Numerical results for crystals of space group P-3m1: maximum zone-centre phonon frequency without LO shift, minimum optical phonon frequency and formation energy

Calculations with PET-MAD-S 1.6 in UPET gave the maximum zone-centre phonon frequency without LO shift, minimum optical phonon frequency and formation energy of 11 crystals of space group P-3m1, which the table reports.

```
crystal     max. phonon at Γ, no LO shift (cm⁻¹)  min. optical phonon at Γ (cm⁻¹)  formation energy (eV/atom)
Ca2AsF                                     254.3                           -151.1                      -2.042
Hf2CN                                      693.6                            126.2                      -1.424
Lu2GaInSe6                                 257.6                            -28.8                      -1.011
HfMoN2                                     492.4                            140.8                      -0.995
SrCaCu2P2                                  267.4                             97.0                      -0.984
V3WP4                                      454.6                            110.5                      -0.774
Mg3As2                                     293.8                            115.3                      -0.762
Ta2NbC3                                    585.4                             83.3                      -0.724
Al6CuPt2                                   291.3                             68.6                      -0.703
HgPb2S3                                    236.0                           -100.7                      -0.491
GePb                                       271.6                             29.0                       0.214
```

The minimum optical phonon frequency and the maximum zone-centre phonon frequency without LO shift tend to rise together: where the minimum optical phonon frequency is higher, the maximum zone-centre phonon frequency without LO shift is mostly higher as well. Mg3As2 and Ta2NbC3 depart from this tendency. The minimum optical phonon frequency of Mg3As2 is higher (115.3 cm⁻¹ against 83.3 cm⁻¹), but its maximum zone-centre phonon frequency without LO shift is lower (293.8 cm⁻¹ against 585.4 cm⁻¹). The maximum zone-centre phonon frequency without LO shift ranges from 236.0 cm⁻¹ for HgPb2S3 to 693.6 cm⁻¹ for Hf2CN. The table lists phonon frequencies, with imaginary frequencies entered as negative numbers. Any negative entry means the structure is not stable in this arrangement.